## Band gap, mean nearest-neighbour distance, electron affinity and ionisation energy across films with (110) faces

The table lists the band gap, mean nearest-neighbour distance, electron affinity and ionisation energy of 9 films with (110) faces, calculated with PBEsol in VASP.

```
crystal      crystal structure                    film  band gap (eV)  mean nearest-neighbour distance (Å)  electron affinity (eV)  ionisation energy (eV)
BP(110)            zinc blende                  14.4 Å           0.26                                 1.94                    5.22                     5.5
Mg3BN3(110)             P4/mmm                  10.9 Å           0.39                                 1.75                    3.34                     3.7
HgSe(110)          zinc blende                   6.5 Å           0.66                                 2.61                    4.61                     5.3
TiSnS4(110)               Imma                   5.0 Å           0.73                                 2.34                    5.29                     6.0
InAs(110)                    –  9 Å, As at the surface           0.84                                 2.62                    4.08                     4.9
ZnSnP2(110)              I-42d                   4.0 Å           1.11                                 2.36                    4.28                     5.4
ZnS(110)           zinc blende                   3.8 Å           2.84                                 2.24                    3.23                     6.1
SiO2(110)                I-42d                   8.8 Å           3.65                                 1.59                    4.50                     8.2
ZrSiO4(110)                  –   9 Å, O at the surface           4.29                                 1.72                    3.57                     7.9
```

In this set, the band gap is largest for ZrSiO4(110) (4.29 eV) and smallest for BP(110) (0.26 eV). As the band gap rises, the ionisation energy mostly rises too, though not in every case. InAs(110) runs against this trend: its band gap is larger than that of BP(110) (0.84 eV against 0.26 eV), yet its ionisation energy, at 4.9 eV, is lower than the 5.5 eV of BP(110).